Calculated values (RPBE+D4, GPAW) of the lattice parameter a and density for 8 crystals with the rock-salt structure follow. The mean atomic mass is not a calculated result. It follows from the formula.

\begin{tabular}{lrrr}
\hline
crystal & mean atomic mass (u) & a (Å) & density (g/cm³) \\
\hline
KI & 83.00 & 7.18 & 2.98 \\
CsI & 129.91 & 7.92 & 3.48 \\
SrO & 51.81 & 5.21 & 4.87 \\
ScAs & 59.94 & 5.41 & 5.03 \\
NiO & 37.35 & 4.23 & 6.56 \\
ZrC & 51.62 & 4.68 & 6.70 \\
NbC & 52.46 & 4.44 & 7.94 \\
CdO & 64.20 & 4.73 & 8.05 \\
\hline
\end{tabular}

Density ranges from 2.98 g/cm³ for KI to 8.05 g/cm³ for CdO. Crystals with a higher density mostly have a smaller lattice parameter a. An exception: CdO, with density 8.05 g/cm³, has a lattice parameter a of 4.73 Å, while NiO, with density 6.56 g/cm³, has 4.23 Å. So CdO has the higher density, but its lattice parameter a is larger.